### Calculated estimated Vickers hardness, longitudinal speed of sound and volume per atom of crystals of space group P-4m2

This table gives 9 crystals of space group P-4m2 and their estimated Vickers hardness, longitudinal speed of sound and volume per atom. All values come from LDA calculations run in SIESTA.

```
crystal  estimated Vickers hardness (GPa)  longitudinal speed of sound (km/s)  volume per atom (Å³)
B2AsN                                  28                               9.630                 9.301
B2AsP                                  22                               9.038                12.510
GaInN2                                 11                               6.160                13.152
InBP2                                   9                               6.397                17.360
Si2GeSn                                 7                               5.593                23.764
Ga2SbAs                                 5                               4.462                25.339
Al2SbAs                                 5                               5.231                25.619
InAlSb2                                 4                               4.138                31.244
In2SbAs                                 4                               3.852                30.817
```

Of the crystals in the table, InAlSb2 has the largest volume per atom, at 31.244 Å³. B2AsN has the smallest, at 9.301 Å³. The table shows a tendency. The larger the volume per atom, the lower the estimated Vickers hardness, in most cases. In the series Al2SbAs 25.619 Å³, Ga2SbAs 25.339 Å³, In2SbAs 30.817 Å³, one element moves down its group. The volume per atom does not change in one direction throughout.